Table of lattice parameter a and band gap for crystals of space group P31m that contain phosphorus

Below are the lattice parameter a and band gap of 10 crystals of space group P31m that contain phosphorus. All values come from calculations with PBE in VASP.

```
crystal         a (Å)  band gap (eV)
AlGa2In3As3P3  7.1281           0.00
Al3Ga3Sb3As2P  7.2394           0.17
B6P5N          5.3651           0.88
Ga6Sb3As2P     7.2592           0.00
Al6P5N         6.4944           1.54
In6SbAs2P3     7.5079           0.00
Al5GaAs3P3     6.8656           1.34
In6As3P2N      7.2266           0.00
Al6Sb3As2P     7.2557           0.25
Ga6P5N         6.5254           0.57
```

Consider B6P5N 0.88 eV, Al6P5N 1.54 eV, Ga6P5N 0.57 eV. Moving one element down its group changes the band gap, but not always in the same direction. Crystals with a larger band gap tend to have a smaller lattice parameter a, though not without exception. Not every pair follows the tendency. Al6Sb3As2P has the larger band gap (0.25 eV, compared with 0.00 eV for AlGa2In3As3P3), yet its lattice parameter a is larger (7.2557 Å, compared with 7.1281 Å). Averaged over the 7 crystals that contain arsenic, the band gap comes to 0.25 eV, compared with 1.00 eV for the rest.

As is usual for PBE, these band gaps are likely smaller than measured ones.